### Worked example: band gap, volume per atom and density of crystals that contain lithium

The table below lists the band gap, volume per atom and density of 9 crystals that contain lithium, all calculated with PBE in VASP.

```
crystal     structure  band gap (eV)  volume per atom (Å³)  density (g/cm³)
LiCrO2           C2/m            1.5                 8.835             4.27
LiAlPb2O6        Pmm2            0.0                14.046             6.43
KLiF2          P4/mmm            5.6                15.725             2.22
Li2CdPt         F-43m            0.0                16.289             8.19
Li2Cd4NiPt       R-3m            0.0                16.939             8.79
Li3Ag3Sn2        Pmm2            0.0                18.425             6.55
NaLi3Cl4        Pm-3m            5.8                18.796             2.05
CsLiWO4           I-4            4.7                21.558             4.27
LiBiSe2          R-3m            1.0                24.570             6.32
```

If we order the crystals by band gap, the density mostly decreases along the list, so a larger band gap tends to come with a lower density.

The band gaps here were calculated with PBE, which usually gives values smaller than measured ones.